### Computed mean nearest-neighbour distance and minimum direct gap in a set of crystals that contain tin

For 10 crystals that contain tin, the mean nearest-neighbour distance and minimum direct gap were calculated with rev-vdW-DF2, using Quantum ESPRESSO. The results are given in the following table.

```json
[
  {"crystal": "SnSO", "structure": "P3m1", "mean nearest-neighbour distance (Å)": 2.307, "minimum direct gap (eV)": 0.2},
  {"crystal": "GeSnS2", "structure": "P4/nmm", "mean nearest-neighbour distance (Å)": 2.655, "minimum direct gap (eV)": 0.4},
  {"crystal": "SnI4", "structure": "P-43m", "mean nearest-neighbour distance (Å)": 2.714, "minimum direct gap (eV)": 0.6},
  {"crystal": "SnSeS", "structure": "P6_3mc", "mean nearest-neighbour distance (Å)": 2.659, "minimum direct gap (eV)": 0.8},
  {"crystal": "SnC", "structure": "P-6m2", "mean nearest-neighbour distance (Å)": 2.080, "minimum direct gap (eV)": 0.9},
  {"crystal": "MgSn5O6", "structure": "P4mm", "mean nearest-neighbour distance (Å)": 2.179, "minimum direct gap (eV)": 1.5},
  {"crystal": "HfSnS4", "structure": "P-3m1", "mean nearest-neighbour distance (Å)": 2.571, "minimum direct gap (eV)": 1.6},
  {"crystal": "ZnSn2O3", "structure": "P4mm", "mean nearest-neighbour distance (Å)": 2.128, "minimum direct gap (eV)": 1.6},
  {"crystal": "SnICl", "structure": "Pnma", "mean nearest-neighbour distance (Å)": 2.825, "minimum direct gap (eV)": 2.4},
  {"crystal": "SnF2", "structure": "P2_12_12_1", "mean nearest-neighbour distance (Å)": 2.139, "minimum direct gap (eV)": 3.9}
]
```

Of all entries, SnF2 has the largest minimum direct gap (3.9 eV) and SnSO the smallest (0.2 eV). The values of the minimum direct gap and of the mean nearest-neighbour distance appear unrelated in this table.